Computed effective electron mass and volume per atom for crystals of space group I-4m2 that contain oxygen

Listed here are 6 crystals of space group I-4m2 that contain oxygen together with their effective electron mass and volume per atom. All values were obtained from LDA calculations carried out in CP2K.

| crystal | electron mass (mₑ) | volume per atom (Å³) |
|---|---|---|
| ScVSi2O8 | 2.179 | 9.6 |
| VGaSi2O8 | 2.002 | 9.2 |
| Y2VAsO8 | 1.976 | 12.7 |
| VInSi2O8 | 1.857 | 9.9 |
| Sc3Ti2N3O4 | 0.525 | 10.8 |
| La3Ti2N3O4 | 0.394 | 12.8 |

Of the crystals listed, La3Ti2N3O4 has the largest volume per atom, at 12.8 Å³, and VGaSi2O8 has the smallest, at 9.2 Å³. Across the table, the volume per atom is usually smaller where the effective electron mass is larger.

Compared with VGaSi2O8, ScVSi2O8 has a larger effective electron mass (2.179 mₑ versus 2.002 mₑ) but a larger volume per atom (9.6 Å³ versus 9.2 Å³), contrary to the general pattern. A similar effective electron mass, 2.002 mₑ for VGaSi2O8 and 1.976 mₑ for Y2VAsO8, does not imply a similar volume per atom here, since the values are 9.2 Å³ and 12.7 Å³.